The table lists the densities of states near the Fermi level of 18 crystals that contain ruthenium, calculated with LAK in VASP. Structures: relaxed with PBEsol before these calculations. The mean atomic mass is not a calculated result but follows from the formula.

```
crystal	structure	mean atomic mass (u)	DOS within 0.2 eV of the Fermi level (states/eV per atom)
Sr2NbRuO6	P4/mmm	46.52	0.1
Sr2ZrRuO6	P4/mmm	46.35	0.2
Ni2RuSi6	Immm	43.00	0.2
ZrRuPb2O6	P4/mmm	70.27	0.2
Ni2RuSi6	P-3m1	43.00	0.2
Sr2HfRuO6	I4/m	55.08	0.3
Al2NiRu	P4/mmm	53.43	0.3
RuWO5	I4mm	52.13	0.4
ZrTiRuN3	P3m1	47.03	0.4
V3Co2RuSi3	Imm2	50.67	0.4
KScRu2O6	P4/mmm	38.22	0.5
PtRuO4	Cmmm	60.02	0.6
Ru3Mo	Imm2	99.79	0.8
Co3Ni2Ru3	Pmm2	74.67	0.9
CoNi2Ru	R-3m	69.35	1.1
NbRu	R-3m	96.99	1.1
NiRu2	I4/mmm	86.94	1.2
NiPdPtRu	Pmmm	115.32	1.3
```

Crystals with a higher mean atomic mass mostly have a higher density of states near the Fermi level as well. The trend fails for ZrRuPb2O6 against KScRu2O6. With the higher mean atomic mass (70.27 u against 38.22 u), ZrRuPb2O6 has the lower density of states near the Fermi level (0.2 states/eV per atom against 0.5 states/eV per atom). With mean atomic mass 70.27 u for ZrRuPb2O6 and 69.35 u for CoNi2Ru, the two are close, yet their densities of states near the Fermi level differ clearly: 0.2 states/eV per atom against 1.1 states/eV per atom.